# Films with (10-10) faces compared by band gap and ionisation energy

This table covers 13 films with (10-10) faces. It shows band gap and ionisation energy. Each value is an LDA result from CP2K 2026.2. The structures were relaxed beforehand with PBE, a different method.

```json
[
  {"crystal": "ZnO(10-10)", "crystal structure": "wurtzite", "film": "8.5 Å", "band gap (eV)": 1.021, "ionisation energy (eV)": 6.24},
  {"crystal": "MgTe(10-10)", "crystal structure": "wurtzite", "film": "16.0 Å", "band gap (eV)": 2.176, "ionisation energy (eV)": 6.15},
  {"crystal": "Mg6Te2SeS3(10-10)", "crystal structure": "P31m", "film": "6.4 Å", "band gap (eV)": 2.441, "ionisation energy (eV)": 6.11},
  {"crystal": "GaN(10-10)", "crystal structure": "wurtzite", "film": "8.4 Å", "band gap (eV)": 1.464, "ionisation energy (eV)": 6.03},
  {"crystal": "BP(10-10)", "crystal structure": "wurtzite", "film": "5.5 Å", "band gap (eV)": 1.002, "ionisation energy (eV)": 5.76},
  {"crystal": "Zn3Si2GeN6(10-10)", "crystal structure": "P31m", "film": "9.4 Å", "band gap (eV)": 0.785, "ionisation energy (eV)": 5.56},
  {"crystal": "Ga6Sb3AsP2(10-10)", "crystal structure": "P31m", "film": "6.2 Å", "band gap (eV)": 0.425, "ionisation energy (eV)": 5.20},
  {"crystal": "Mg2Zn3SnSe3S3(10-10)", "crystal structure": "P31m", "film": "12.1 Å", "band gap (eV)": 1.407, "ionisation energy (eV)": 5.10},
  {"crystal": "Al3In3Sb2AsP3(10-10)", "crystal structure": "P31m", "film": "12.6 Å", "band gap (eV)": 0.618, "ionisation energy (eV)": 4.82},
  {"crystal": "Si(10-10)", "crystal structure": "P6_3/mmc", "film": "16.7 Å, H-capped", "band gap (eV)": 0.624, "ionisation energy (eV)": 4.43},
  {"crystal": "Sc2InN3(10-10)", "crystal structure": "P-3m1", "film": "11.2 Å", "band gap (eV)": 0.362, "ionisation energy (eV)": 4.13},
  {"crystal": "TiSiC2(10-10)", "crystal structure": "P6_3mc", "film": "13.8 Å", "band gap (eV)": 0.297, "ionisation energy (eV)": 3.56},
  {"crystal": "Na3Sb(10-10)", "crystal structure": "P6_3/mmc", "film": "4.6 Å", "band gap (eV)": 0.414, "ionisation energy (eV)": 3.02}
]
```

Compare the two ends. ZnO(10-10) shows the highest ionisation energy, 6.24 eV. Na3Sb(10-10) shows the lowest ionisation energy, 3.02 eV. Band gap and ionisation energy tend to move together. Where the band gap is larger, the ionisation energy is mostly higher. One exception is Mg6Te2SeS3(10-10) compared with ZnO(10-10). The band gap of Mg6Te2SeS3(10-10) is larger (2.441 eV against 1.021 eV). Its ionisation energy, 6.11 eV, is still lower than the 6.24 eV of ZnO(10-10).